### Table of lattice parameter a, static permittivity, electronic permittivity and birefringence for crystals of space group I-42m that contain nitrogen

Listed here are lattice parameter a, static permittivity, electronic permittivity and birefringence for 6 crystals of space group I-42m that contain nitrogen. The values were obtained from calculations with r2SCAN in the unnamed plane-wave code.

| crystal | a (Å) | static relative permittivity | electronic relative permittivity | birefringence, extraordinary less ordinary index |
|---|---|---|---|---|
| Al4CN2O | 4.3908 | 9.19 | 4.62 | -0.0140 |
| Ga4CN2O | 4.5208 | 11.42 | 5.78 | -0.0015 |
| ZnGa2GeN4 | 4.5242 | 10.01 | 5.56 | 0.0059 |
| ZnGa2SiN4 | 4.4730 | 9.57 | 5.12 | -0.0133 |
| HfZnGa2N4 | 4.5760 | 10.86 | 5.96 | 0.0537 |
| BeAl2SiN4 | 4.2203 | 8.59 | 4.27 | 0.0002 |

Of the listed crystals, HfZnGa2N4 has the largest lattice parameter a, at 4.5760 Å, and BeAl2SiN4 the smallest, at 4.2203 Å. Where the lattice parameter a is larger, the electronic permittivity is usually higher too. One exception is given by ZnGa2GeN4 and Ga4CN2O, with values of lattice parameter a of 4.5242 Å and 4.5208 Å and values of electronic permittivity of 5.56 and 5.78. Here the crystal with the larger lattice parameter a, ZnGa2GeN4, has the lower electronic permittivity. The 3 crystals that contain zinc have a mean lattice parameter a of 4.5244 Å, against 4.3773 Å for the remaining crystals.

Calculations of this kind leave open whether all of these crystals can be made, and some of them exist only on paper.